**Band gap, volume per atom and density across crystals of space group Pmm2 that contain arsenic**

Using GPAW with PBEsol, we obtained the band gap, volume per atom and density of 9 crystals of space group Pmm2 that contain arsenic, listed in the table below.

| crystal | band gap (eV) | volume per atom (Å³) | density (g/cm³) |
|---|---|---|---|
| TaWAs2 | 0.000 | 16.5 | 12.95 |
| Ga2In2SbAs3 | 0.000 | 26.9 | 5.53 |
| Al2In2BiSbAs2 | 0.000 | 29.0 | 5.47 |
| In4As3P | 0.000 | 27.4 | 5.43 |
| GaInAsP | 0.268 | 24.1 | 5.00 |
| AlGa3As2P2 | 1.177 | 21.8 | 4.27 |
| Al4Sb3As | 0.776 | 27.5 | 4.14 |
| Al5InAs4P2 | 1.138 | 22.9 | 3.70 |
| Al4AsP3 | 1.213 | 21.1 | 2.71 |

The mean band gap is 0.861 eV for the 5 crystals that contain aluminium and 0.067 eV for the remaining ones. The density and the band gap tend to move in opposite directions. Where the density is higher, the band gap is mostly smaller. AlGa3As2P2 and Al4Sb3As go against this tendency. AlGa3As2P2 has the higher density (4.27 g/cm³ against 4.14 g/cm³), yet its band gap, 1.177 eV, is larger than that of Al4Sb3As, 0.776 eV.